# Calculated change in volume per atom and maximum gap near the Fermi level for point defects in crystals that contain oxygen

The following table gives calculated values of change in volume per atom and maximum gap near the Fermi level for 15 point defects in crystals that contain oxygen. All calculations used PBEsol and were run in VASP.

| crystal | crystal structure | defect | change in volume (%) | max. gap near the Fermi level (eV) |
|---|---|---|---|---|
| Ta2O5 | C2/m | 5% P | 8.09 | 0.86 |
| HfSiO4 | I4_1/amd | Ge-doped, cell of 36 atoms | 4.14 | 1.57 |
| SiO2 | P4_2/mnm | Ga-doped, cell of 24 atoms | 3.48 | 4.99 |
| TiO2 | Pnma | Nb-doped, cell of 24 atoms | 2.76 | 2.76 |
| Li4ZrO4 | Cmcm | 12.5% N | 2.03 | 3.00 |
| In2O3 | R-3c | Pb-doped, cell of 30 atoms | 1.86 | 0.52 |
| PbTiO3 | P4mm | Ga-doped, cell of 30 atoms | 1.65 | 1.11 |
| AlInCdO4 | R3m | N-doped, cell of 28 atoms | 0.29 | 0.23 |
| La3FeO6 | Cmc2_1 | 8.33% N | 0.28 | 0.48 |
| MgZn3O4 | Pm | 8.33% Al | -0.02 | 1.22 |
| ZrHf3O8 | Pmm2 | Ti-doped, cell of 24 atoms | -0.44 | 3.30 |
| GaInO3 | R32 | Al-doped, cell of 40 atoms | -0.71 | 1.70 |
| ZrO2 | P4_2/nmc | W-doped, cell of 24 atoms | -1.63 | 2.87 |
| ZrHfO4 | Pmn2_1 | Ti-doped, cell of 24 atoms | -2.46 | 2.68 |
| LiIO3 | P6_3 | Si-doped, cell of 30 atoms | -2.73 | 2.99 |

Of all entries, Ta2O5 with 5% P has the largest change in volume per atom (8.09 %) and Si-doped LiIO3 the smallest (-2.73 %). Within this set, the maximum gap near the Fermi level does not follow the change in volume per atom in any clear way.